Below, 13 crystals that contain tin with their effective hole mass, band gap, density and volume per atom, each value calculated at the r2SCAN+rVV10 level in the unnamed code.

```
crystal              hole mass (mₑ)  band gap (eV)  density (g/cm³)  volume per atom (Å³)
GeSnPb2F8 (P4mm)              2.992           3.85            6.969                  15.0
SnPbF4 (P4/nmm)               2.248           3.63            7.120                  15.6
Hf3SnPb2O9 (P-3m1)            0.500           2.54            9.604                  14.0
SiGeSn2O8 (Cmmm)              1.378           2.37            6.332                  10.2
SrSn2PbO6 (I-42m)             1.363           2.27            7.879                  13.2
SnPS3 (Pc)                    0.738           2.14            3.497                  23.4
Cd4SiGeSn2O12 (R-3)           2.054           1.92            7.494                  10.9
Sn3I5Br (P3m1)                1.344           1.87            4.982                  39.6
Ti3SnPb2O9 (P-3m1)            0.441           1.59            7.553                  12.0
HfGeSn2O8 (Pmm2)              1.710           1.52            7.835                  10.9
Si3GeSn2C6 (P-62m)            0.575           1.04            3.958                  16.3
PtSnSe2S2 (C2/m)              0.410           0.55            6.353                  23.3
HgSnPb4S6 (P-3m1)             0.284           0.48            7.465                  24.8
```

Sorting by band gap roughly sorts by effective hole mass as well, with a larger band gap usually meaning a larger effective hole mass. Hf3SnPb2O9 goes against this: its band gap is larger than that of HfGeSn2O8 (2.54 eV against 1.52 eV), yet its effective hole mass is smaller (0.500 mₑ against 1.710 mₑ).